# A table of ionisation energy, minimum direct gap and electron affinity for films with (10-10) faces that contain carbon

Below are 6 films with (10-10) faces that contain carbon. For each one the table gives the ionisation energy, minimum direct gap and electron affinity, as calculated with PBE in SIESTA. For the record, PBEsol was used to relax the crystal structures before these values were calculated.

\begin{tabular}{lrrrrr}
\hline
crystal & crystal structure & film & ionisation energy (eV) & minimum direct gap (eV) & electron affinity (eV) \\
\hline
TaSiC2(10-10) & P6\_3mc & 5.5 Å & 5.0 & 0.29 & 4.801 \\
BaP2C(10-10) & R-3m & 6.0 Å & 3.3 & 0.42 & 3.163 \\
Al6SeC3S2(10-10) & P31m & 10.4 Å & 4.6 & 1.55 & 3.070 \\
ZrHfC2(10-10) & R-3m & 3.8 Å & 3.3 & 0.50 & 2.933 \\
ZrSiC2(10-10) & P6\_3mc & 14.3 Å & 2.8 & 0.46 & 2.507 \\
SiC(10-10) & wurtzite & 13.3 Å, H-capped & 4.9 & 2.95 & 2.321 \\
\hline
\end{tabular}

On the whole, electron affinity and minimum direct gap pull in opposite directions here: where the electron affinity is larger, the minimum direct gap is usually smaller. Counterexample: Al6SeC3S2(10-10), electron affinity 3.070 eV, minimum direct gap 1.55 eV, against ZrSiC2(10-10), electron affinity 2.507 eV, minimum direct gap 0.46 eV. The electron affinity is larger for Al6SeC3S2(10-10), the minimum direct gap larger. Of all entries, TaSiC2(10-10) has the largest electron affinity at 4.801 eV, and SiC(10-10) has the smallest electron affinity at 2.321 eV.